The table below gives maximum atomic spin moment and maximum gap near the Fermi level for 12 point defects in crystals that contain germanium, all calculated with LDA using SIESTA. The crystal structures were relaxed with PBE before these calculations.

\begin{tabular}{lrrrr}
\hline
crystal & crystal structure & defect & max. spin moment of an atom (μB) & max. gap near the Fermi level (eV) \\
\hline
ZnCdGeSnO6 & R3 & Ge vacancy, cell of 39 atoms & 0.54 & 0.88 \\
Si5GeN8 & I-4 & Al-doped, cell of 28 atoms & 0.09 & 2.98 \\
Li2Be2GeS & P4mm & Be-on-Ge antisite, cell of 24 atoms & 0.00 & 0.36 \\
MgGeO3 & C2/c & 25\% Li & 0.38 & 2.26 \\
Si3GeO8 & Cmmm & F interstitial, cell of 25 atoms & 0.60 & 1.95 \\
SiGeSnN4 & Pm & Sn vacancy (site 1 of 2), cell of 27 atoms & 0.80 & 0.83 \\
SiGeO4 & P2\_1 & Si vacancy, cell of 23 atoms & 0.90 & 2.06 \\
Si4GeSnN8 & Pm & Si vacancy (site 4 of 4), cell of 27 atoms & 0.81 & 1.70 \\
Si2GeN4 & Cc & Ge vacancy, cell of 27 atoms & 0.59 & 2.59 \\
Ge2SnN4 & Cc & Al-doped, cell of 28 atoms & 0.12 & 0.75 \\
Si3Ge3N8 & Pm & Si vacancy (site 1 of 3), cell of 27 atoms & 0.42 & 2.38 \\
Ge3N4 & P6\_3/m & Ge vacancy, cell of 27 atoms & 0.82 & 1.02 \\
\hline
\end{tabular}

I see no clear relation between maximum atomic spin moment and maximum gap near the Fermi level in this table.